## A table of elastic constant C44 and elastic constant C11 for crystals of space group P3m1 that contain carbon

For 12 crystals of space group P3m1 that contain carbon we calculated the elastic constant C44 and elastic constant C11 with PET-OMAD-S, using UPET 0.3.1, and the results are collected in the table below.

```json
[
  {"crystal": "TaSi2Ge2C", "C44 (GPa)": 0.0, "C11 (GPa)": 153.6},
  {"crystal": "HfGeSnC", "C44 (GPa)": 33.0, "C11 (GPa)": 145.8},
  {"crystal": "Ga2CS", "C44 (GPa)": 36.4, "C11 (GPa)": 209.8},
  {"crystal": "Si3Ge3PbC", "C44 (GPa)": 36.5, "C11 (GPa)": 139.8},
  {"crystal": "Si4Ge3Pb2C3", "C44 (GPa)": 41.1, "C11 (GPa)": 152.2},
  {"crystal": "Ta2WSi3C6", "C44 (GPa)": 50.1, "C11 (GPa)": 354.2},
  {"crystal": "ZrHf3Al2C2", "C44 (GPa)": 90.2, "C11 (GPa)": 246.1},
  {"crystal": "TaWC", "C44 (GPa)": 103.3, "C11 (GPa)": 448.3},
  {"crystal": "NbMo2CN2", "C44 (GPa)": 159.1, "C11 (GPa)": 518.4},
  {"crystal": "Zr3Hf3Al6C10", "C44 (GPa)": 167.9, "C11 (GPa)": 391.4},
  {"crystal": "Zr2MoC2N", "C44 (GPa)": 177.6, "C11 (GPa)": 442.1},
  {"crystal": "Hf2TaC2N", "C44 (GPa)": 196.2, "C11 (GPa)": 474.4}
]
```

As a rule, though not in every case, the crystals with a higher elastic constant C44 are also those with a higher elastic constant C11. Si3Ge3PbC and TaSi2Ge2C go against this tendency: with an elastic constant C44 of 36.5 GPa, Si3Ge3PbC exceeds TaSi2Ge2C (0.0 GPa) in this respect, yet its elastic constant C11, 139.8 GPa, is lower than that of TaSi2Ge2C, 153.6 GPa. The elastic constant C44 is highest for Hf2TaC2N (196.2 GPa) and lowest for TaSi2Ge2C (0.0 GPa).